### Numerical experiment: formation energy, bulk modulus, shear modulus and Poisson's ratio of crystals that contain indium

The table lists the formation energy, bulk modulus, shear modulus and Poisson's ratio of 7 crystals that contain indium, all calculated with rev-vdW-DF2 in VASP 6.6.1.

```
crystal            formation energy (eV/atom)  bulk modulus (GPa)  shear modulus (GPa)  Poisson's ratio
InN (zinc blende)                        0.00              126.28                   50            0.324
InBAsN (Amm2)                           -0.07               68.25                   20            0.366
GaInS2 (C2/m)                           -0.65               30.08                   18            0.249
Al3InSe4 (Cm)                           -0.67               28.55                   17            0.251
AlInSe2 (Cm)                            -0.63               26.76                   16            0.256
InSiTe3 (P-31m)                         -0.19               26.52                   15            0.261
AlIn3Se4 (Cm)                           -0.54               26.13                   15            0.261
```

On the whole, the formation energy is higher where the Poisson's ratio is higher. The tendency fails for InBAsN relative to InN: the Poisson's ratio is higher for InBAsN (0.366, as against 0.324), whereas the formation energy is lower (-0.07 eV/atom, as against 0.00 eV/atom). No crystal in the table exceeds InN in formation energy (0.00 eV/atom), and none falls below Al3InSe4 (-0.67 eV/atom).